Every value in the table below is a calculated one: the unnamed code was used with r2SCAN to obtain the surface energy and minimum direct gap of 9 films with (100) faces that contain carbon.

| crystal | crystal structure | film | surface energy (J/m²) | minimum direct gap (eV) |
|---|---|---|---|---|
| GeSn2C(100) | Pmn2_1 | 3.9 Å | 0.75 | 1.15 |
| SiC(100) | C2/m | 14.9 Å | 1.41 | 1.04 |
| SrB2C2(100) | I4/mcm | 10.8 Å | 1.90 | 1.75 |
| LaBC(100) | I4mm | 9.9 Å | 0.93 | 1.06 |
| CO2(100) | P4_12_12 | 6.0 Å | -0.63 | 5.45 |
| CsCSN(100) | Pnma | 8.2 Å | 0.13 | 4.83 |
| HfSi4C5(100) | I-4 | 7.1 Å | 3.71 | 0.23 |
| Si2GeSnC2(100) | I-4m2 | 3.5 Å | 0.91 | 0.48 |
| Si2Ge3C(100) | Imm2 | 9.1 Å | 1.21 | 0.28 |

Of all the crystals in the table, CO2(100) has the largest minimum direct gap, at 5.45 eV, and HfSi4C5(100) the smallest minimum direct gap, at 0.23 eV. The minimum direct gap runs against the surface energy here. In most pairs of crystals, the one with the higher surface energy has the smaller minimum direct gap.

SrB2C2(100) and Si2GeSnC2(100) are an example that does not fit. Although the surface energy of SrB2C2(100) is higher (1.90 J/m², versus 0.91 J/m² for Si2GeSnC2(100)), its minimum direct gap is larger (1.75 eV, versus 0.48 eV). The mean minimum direct gap is 0.51 eV for the 4 crystals that contain silicon and 2.85 eV for all other crystals in the table.